For this table I ran MACE with MACE-MPA-0+D3(BJ) on 18 crystals that contain oxygen and took their maximum zone-centre phonon frequency without LO shift and Young's modulus from the output.

| crystal | structure | max. phonon at Γ, no LO shift (cm⁻¹) | Young's modulus (GPa) |
|---|---|---|---|
| Ca2ScNbO6 | Pmm2 | 786 | 125.36 |
| Lu3NbO7 | Pnma | 894 | 192.66 |
| Mg4TiSnO8 | P2/m | 701 | 225.25 |
| TiPbBi2O6 | R3 | 574 | 41.14 |
| BaSrHfTiO6 | Pmmm | 774 | 256.15 |
| La2CdSnO6 | P2_1/c | 606 | 133.32 |
| BaSr2Hf3O9 | P-3m1 | 811 | 249.62 |
| HfSi2GeO8 | P2/m | 881 | 389.66 |
| Si2GeSnO8 | Cmm2 | 891 | 371.68 |
| ScInO3 | P3m1 | 623 | 81.72 |
| PbGeO3 | R32 | 649 | 110.28 |
| Lu3NbO7 | Cmmm | 777 | 234.92 |
| TlSbO2 | P4mm | 426 | 30.97 |
| MgGeO3 | R-3c | 747 | 159.27 |
| Li2Mg2CO | R3m | 577 | 163.62 |
| BaCaZr2O6 | Fm-3m | 818 | 222.04 |
| Ba3Pb2O7 | I4/mmm | 550 | 115.51 |
| MgZnO2 | P3m1 | 525 | 115.44 |

The Young's modulus ranges from 30.97 GPa for TlSbO2 up to 389.66 GPa for HfSi2GeO8. I see a general trend: a higher maximum zone-centre phonon frequency without LO shift usually comes with a higher Young's modulus. An exception I noticed is Lu3NbO7 (Pnma): its maximum zone-centre phonon frequency without LO shift of 894 cm⁻¹ is above the 774 cm⁻¹ of BaSrHfTiO6, but its Young's modulus, 192.66 GPa, is lower than the 256.15 GPa I get for BaSrHfTiO6. Ca2ScNbO6 and Mg4TiSnO8 likewise do not fit. Although the maximum zone-centre phonon frequency without LO shift of Ca2ScNbO6 is higher (786 cm⁻¹ versus 701 cm⁻¹), Ca2ScNbO6 has a Young's modulus of 125.36 GPa, which is lower than the 225.25 GPa I got for Mg4TiSnO8. Although Lu3NbO7 (Pnma) and HfSi2GeO8 are about level in maximum zone-centre phonon frequency without LO shift, at 894 cm⁻¹ and 881 cm⁻¹, they are well apart in Young's modulus, at 192.66 GPa and 389.66 GPa.